Point defects in crystals that contain germanium and their calculated change in volume per atom and distance to the site's neighbours

For each of 12 point defects in crystals that contain germanium, the workflow calculated the change in volume per atom and distance to the site's neighbours with HSE06, using the unnamed plane-wave code. The results are collected in the following table.

```
crystal    crystal structure                      defect  change in volume (%)  mean distance to neighbours (Å)
Zr5Ge3              P6_3/mcm  Hf-doped, cell of 32 atoms                 -0.17                             3.25
GeTe                     R3m  Mo-doped, cell of 32 atoms                 -1.45                             2.92
GeSn2Te4                 P-1  Al-doped, cell of 35 atoms                 -0.53                             2.88
Pt2Ge                  P-62m  Au-doped, cell of 27 atoms                  0.57                             2.86
Mo3Ge                  Pm-3n                     4.17% W                  0.10                             2.85
V3Ge                   Pm-3n   W-doped, cell of 32 atoms                  0.65                             2.76
BaAg2Ge2              I4/mmm                      25% Ga                  0.69                             2.71
Ge                   diamond  Cd-doped, cell of 32 atoms                  1.52                             2.58
Cu2GeSe3                Imm2  Al-doped, cell of 30 atoms                 -0.42                             2.42
Ti4Co7Ge6              Im-3m  Ga-doped, cell of 34 atoms                  0.02                             2.41
Ga4GeO8                 C2/m                     12.5% S                  8.96                             2.29
MgGeO3                   R-3                     4.17% S                  3.87                             2.25
```

Across the table, crystals with a larger change in volume per atom mostly have a smaller distance to the site's neighbours, although the link is not strict. The tendency does not hold for Au-doped Pt2Ge and Al-doped Cu2GeSe3. Here the crystal with the larger change in volume per atom is Au-doped Pt2Ge (0.57 % against -0.42 %), but the distance to the site's neighbours of Au-doped Pt2Ge (2.86 Å) is larger than that of Al-doped Cu2GeSe3 (2.42 Å).